We calculated the formation energy, volume per atom and minimum direct gap of 15 crystals that contain tellurium with r2SCAN, using GPAW 26.7.0, and collected the results in this table. No calculation is needed for the mean atomic mass, since the formula fixes it.

| crystal | structure | formation energy (eV/atom) | volume per atom (Å³) | mean atomic mass (u) | minimum direct gap (eV) |
|---|---|---|---|---|---|
| LiAgTe | half-Heusler | −0.61 | 22.9 | 80.8 | 0.8 |
| Ge6Sn2TeSe7 | Pm | −0.21 | 25.2 | 84.6 | 0.4 |
| Zn2TeSe | P-4m2 | −0.69 | 25.3 | 84.3 | 1.5 |
| AlCuTe2 | Pmn2_1 | −0.37 | 27.6 | 86.4 | 0.5 |
| GeTe | R3m | −0.04 | 27.6 | 100.1 | 0.8 |
| NaAlTeS | Pmm2 | −1.02 | 28.2 | 52.4 | 0.9 |
| Mg2Zn2Te3Se | Fmm2 | −0.87 | 29.2 | 80.1 | 2.1 |
| Sn6Pb2Te2Se5S | Pm | −0.44 | 29.5 | 113.0 | 1.1 |
| YAgTe2 | P-42_1m | −1.11 | 29.8 | 113.0 | 1.1 |
| Pb3TeSeS | P3m1 | −0.60 | 30.1 | 143.4 | 0.8 |
| CdCu2SnTe4 | I-42m | −0.28 | 30.1 | 108.6 | 0.2 |
| Cd2HgTe2S | Imm2 | −0.47 | 31.8 | 118.8 | 0.5 |
| SrGa2Te4 | Cccm | −0.90 | 33.7 | 105.4 | 0.9 |
| MgHg3Te4 | P-43m | −0.43 | 35.1 | 142.1 | 0.4 |
| RbInTe2 | I4/mcm | −0.91 | 37.2 | 113.9 | 1.7 |

On the whole, a higher mean atomic mass goes along with a larger volume per atom in this table. Not every pair fits. The mean atomic mass of Ge6Sn2TeSe7 is higher than that of NaAlTeS (84.6 u against 52.4 u), and still the volume per atom of Ge6Sn2TeSe7 is smaller (25.2 Å³ against 28.2 Å³). At 37.2 Å³, the volume per atom of RbInTe2 is the largest volume per atom here. The smallest volume per atom is that of LiAgTe, at 22.9 Å³. Although the mean atomic mass of LiAgTe (80.8 u) is close to that of Mg2Zn2Te3Se (80.1 u), the volume per atom is quite different: 22.9 Å³ for LiAgTe and 29.2 Å³ for Mg2Zn2Te3Se.